### Computed electron affinity and band gap for films with (100) faces

The values in this table come from LDA calculations in PySCF and cover the electron affinity and band gap of 10 films with (100) faces. A relaxation with r2SCAN precedes these calculations and supplies the crystal structures.

| crystal | crystal structure | film | electron affinity (eV) | band gap (eV) |
|---|---|---|---|---|
| Ag2S(100) | P4_32_12 | 8.9 Å | 4.862 | 0.84 |
| SnPb2Se3(100) | I4/mmm | 4.3 Å | 3.779 | 1.24 |
| Cd2SeS(100) | P4/nmm | 8.0 Å | 4.935 | 0.62 |
| Ag3PSe4(100) | Pmn2_1 | 3.9 Å | 4.436 | 1.09 |
| Pb7SeS6(100) | C2/m | 8.6 Å | 4.369 | 0.55 |
| Al5As3P2(100) | I-4m2 | 5.9 Å | 5.168 | 0.32 |
| Si3Sn(100) | Pmn2_1 | 4.0 Å, H-capped | 3.063 | 2.03 |
| Pb2SeS(100) | P4/nmm | 4.2 Å | 3.599 | 1.45 |
| B3Sb2As(100) | Imm2 | 3.6 Å | 4.269 | 0.96 |
| ZrBN2Cl(100) | I-4m2 | 5.9 Å | 4.711 | 1.72 |

A larger band gap tends to go with a smaller electron affinity in this table. ZrBN2Cl(100) departs from this tendency: its band gap is larger than that of B3Sb2As(100) (1.72 eV against 0.96 eV), yet its electron affinity is larger (4.711 eV against 4.269 eV). Another exception involves Ag2S(100) and Pb7SeS6(100). The band gap of Ag2S(100) is larger than that of Pb7SeS6(100), at 0.84 eV versus 0.55 eV, but its electron affinity of 4.862 eV is larger than the 4.369 eV of Pb7SeS6(100). Of all entries, Si3Sn(100) reaches the largest band gap (2.03 eV), while Al5As3P2(100) shows the smallest (0.32 eV).